Below are minimum direct gaps for 16 crystals that contain aluminium. They come from calculations with LDA, carried out in ABINIT. The mean atomic mass is not a calculated result. It follows directly from the formula.

| crystal | structure | minimum direct gap (eV) | mean atomic mass (u) |
|---|---|---|---|
| Al4GaInN6 | P3m1 | 1.62 | 31.38 |
| LiAlH2CO5 | Imma | 5.21 | 12.79 |
| AlGa5N6 | P3m1 | 2.42 | 38.30 |
| ScAlIn2N4 | Cmmm | 1.25 | 44.70 |
| Al2AsP | P-4m2 | 1.32 | 39.96 |
| AlGa4As3P2 | R3m | 0.87 | 59.26 |
| Al2InN3 | I-4m2 | 1.96 | 35.13 |
| Al3SbAs2 | I-4m2 | 1.15 | 58.76 |
| Al2GaInP4 | Pm | 1.28 | 45.30 |
| ScAlInN3 | P3m1 | 2.18 | 38.13 |
| ScAlO3 | R3c | 4.89 | 23.99 |
| AlGaIn2As2P2 | Pmm2 | 0.72 | 67.27 |
| Al2O3 | R3m | 4.34 | 20.39 |
| Y6AlInN8 | C2/m | 0.81 | 49.21 |
| Al2O3 | Cmc2_1 | 4.35 | 20.39 |
| ScAlN2 | R-3m | 2.46 | 24.99 |

Broadly, a higher mean atomic mass comes with a smaller minimum direct gap in this table, although the pattern is not strict. The tendency does not hold for AlGa5N6 and Al4GaInN6. Although AlGa5N6 has the higher mean atomic mass, 38.30 u compared with 31.38 u, its minimum direct gap of 2.42 eV is larger than the 1.62 eV of Al4GaInN6.